### Formation energy, bulk modulus and density of crystals that contain nitrogen

We calculate the formation energy, bulk modulus and density of 11 crystals that contain nitrogen with SevenNet-0, using SevenNet, and collect the results in the table below.

| crystal | structure | formation energy (eV/atom) | bulk modulus (GPa) | density (g/cm³) |
|---|---|---|---|---|
| HfTa2Nb4N7 | C2/m | −1.135 | 308 | 10.779 |
| TaVCN | P3m1 | −0.608 | 287 | 10.344 |
| HfTi2N3 | Immm | −1.800 | 280 | 8.410 |
| Nb2Cr2CN | P4mm | −0.581 | 257 | 7.726 |
| Zr3Ge3N8 | R-3m | −0.640 | 218 | 5.903 |
| YSc2AlInN5 | C2/m | −1.251 | 186 | 5.454 |
| GaN | zinc blende | −0.512 | 183 | 5.921 |
| TiNbCrN3 | P3m1 | −1.012 | 165 | 6.578 |
| AlGa3In2N6 | P3m1 | −0.405 | 162 | 5.882 |
| Ge2SnN4 | Cc | 0.085 | 136 | 5.875 |
| KMnCuN2 | P-4m2 | −0.082 | 65 | 4.244 |

The bulk modulus ranges from 65 GPa for KMnCuN2 to 308 GPa for HfTa2Nb4N7. As a rule, where the density is higher, the bulk modulus is higher too. One departure is seen for TiNbCrN3, whose density of 6.578 g/cm³ is higher than the 5.903 g/cm³ of Zr3Ge3N8, while its bulk modulus of 165 GPa is lower than the 218 GPa of Zr3Ge3N8.